## Computed formation energy and mean nearest-neighbour distance of selected crystals that contain indium

The following table gives calculated formation energy and mean nearest-neighbour distance for 9 crystals that contain indium. The calculations used PET-OMat-S and were carried out with UPET 0.3.1.

```
crystal	structure	formation energy (eV/atom)	mean nearest-neighbour distance (Å)
Ti2InS3	P-3m1	-1.10	2.61
Sc2AlIn2BN6	Cm	-0.85	1.86
AlGaInAs3	Imm2	-0.33	2.52
AlGaIn2As2P2	Cm	-0.32	2.47
YGaIn2N4	Pmm2	-0.26	2.28
Ga5InSb3As3	Cm	-0.19	2.57
Ga4In3Sb7	R3m	-0.11	2.74
AlInAs2	P-6m2	-0.07	2.62
In2AgAuSn2	P-6m2	0.00	3.02
```

The formation energy ranges from -1.10 eV/atom for Ti2InS3 to 0.00 eV/atom for In2AgAuSn2. In general, a higher formation energy is accompanied by a larger mean nearest-neighbour distance, with some exceptions. YGaIn2N4 and Ti2InS3 run against the tendency: with a formation energy of -0.26 eV/atom against -1.10 eV/atom, YGaIn2N4 has the higher formation energy, whereas its mean nearest-neighbour distance, 2.28 Å against 2.61 Å, is smaller.